Calculated distance to the site's neighbours and substitution energy of antimony-doped crystals

The table below lists the distance to the site's neighbours and substitution energy of 11 antimony-doped crystals. All values were calculated with SevenNet-0+D3(BJ) using SevenNet 0.13.0.

\begin{tabular}{lrrrr}
\hline
crystal & crystal structure & defect & mean distance to neighbours (Å) & substitution energy (eV) \\
\hline
Ga4TeSeS2 & P3m1 & Sb-doped, cell of 32 atoms & 2.6156 & 0.8 \\
SiC & I-4m2 & Sb-doped, +0.5\% biaxial strain in the (001) plane, cell of 32 atoms & 2.0833 & 3.2 \\
Sn2SeS3 & P3m1 & Sb-doped, cell of 36 atoms & 2.6002 & 0.8 \\
BaCd2TeC & P3m1 & Sb-doped, cell of 30 atoms & 3.1842 & 1.1 \\
ZnS & P6\_3mc & Sb-doped, cell of 32 atoms & 2.5138 & 3.0 \\
In4TeSe2S & P3m1 & Sb-doped, cell of 32 atoms & 2.7932 & 1.0 \\
ZrSe2 & CdI2 type & Sb-doped, +0.75\% biaxial strain in the (0001) plane, cell of 27 atoms & 2.9126 & 1.9 \\
WMoTeS3 & P3m1 & Sb-doped, cell of 36 atoms & 2.7968 & 2.2 \\
HfSn3SeS7 & R3m & Sb-doped, cell of 48 atoms & 2.6073 & 0.8 \\
CdHgSeS & R3m & Sb-doped, −1.5\% biaxial strain in the (0001) plane, cell of 28 atoms & 2.6620 & 0.2 \\
W3MoSe3S5 & P3m1 & Sb-doped, cell of 36 atoms & 2.6938 & 1.2 \\
\hline
\end{tabular}

The distance to the site's neighbours and the substitution energy do not appear to be related in any clear way for the crystals listed here.